The band gaps of crystals of space group P-3m1 from calculation

The band gaps reported here for 11 crystals of space group P-3m1 are calculated values. I obtained them with G0W0@PBE, as implemented in VASP, and list them in the table. I took the crystal structures from earlier relaxations performed with PBE. Unlike the other columns, the mean atomic mass is not a result of the calculations but is fixed by the formula.

| crystal | mean atomic mass (u) | band gap (eV) |
|---|---|---|
| CsAu3S2 | 131.32 | 3.3 |
| KTlI2 | 124.32 | 4.6 |
| KTlBr2 | 100.82 | 5.1 |
| KTlCl2 | 78.59 | 5.7 |
| Y2SeO2 | 57.76 | 3.6 |
| NaLiTa2O4 | 56.98 | 2.4 |
| ScInCu2O4 | 43.86 | 1.6 |
| K2PtF6 | 43.03 | 6.5 |
| AlGa2N3 | 34.74 | 2.4 |
| ScAlCu2O4 | 32.88 | 3.0 |
| Na2LiF3 | 18.32 | 10.8 |

In this table I find no clear relation between the mean atomic mass and the band gap.

The calculations do not indicate which of these crystals can be synthesized, and some of them are purely hypothetical.